Calculated values of minimum direct gaps for crystals that contain aluminium

The minimum direct gaps shown in the table for 15 crystals that contain aluminium are not measured but computed, using mBJ as implemented in VASP. The structures used here were not relaxed with the same method but had been relaxed beforehand with r2SCAN. Mean atomic mass is included for comparison, but it comes from the formula and not from the calculations.

\begin{tabular}{lrrr}
\hline
crystal & structure & minimum direct gap (eV) & mean atomic mass (u) \\
\hline
SrZrAl2O6 & R32 & 4.2 & 32.88 \\
Sc3AlIn3N7 & Cm & 2.2 & 43.17 \\
Al2SiO5 & P-1 & 7.7 & 20.26 \\
AlGaIn2As4 & P-4m2 & 1.2 & 78.25 \\
AlIn3N4 & Pm & 1.4 & 53.43 \\
AlGaO3 & R3c & 6.0 & 28.94 \\
Al2SiO5 & C2/c & 7.7 & 20.26 \\
Ga3AlAs4 & P-43m & 1.8 & 66.98 \\
Sc3Al2InN6 & Amm2 & 2.6 & 32.31 \\
AlGaInAs3 & P3m1 & 1.0 & 72.72 \\
NaMgAlS3 & C2/c & 3.5 & 28.41 \\
LaTa2AlS8 & C2 & 1.5 & 65.36 \\
LiAlO2 & I-42d & 7.5 & 16.48 \\
LaTa2AlSe8 & C2 & 1.0 & 96.63 \\
NaMgAlO3 & C2/c & 5.0 & 20.38 \\
\hline
\end{tabular}

If we order the crystals by mean atomic mass, we see that those with a higher mean atomic mass mostly have a smaller minimum direct gap, though not in every case. Compare Ga3AlAs4 with AlIn3N4: Ga3AlAs4 has the higher mean atomic mass, 66.98 u against 53.43 u, while its minimum direct gap of 1.8 eV is larger than the 1.4 eV of AlIn3N4. A close similarity in mean atomic mass does not guarantee one in minimum direct gap. Al2SiO5 (C2/c) (20.26 u) and NaMgAlO3 (20.38 u) are a case in point, with a minimum direct gap of 7.7 eV and 5.0 eV.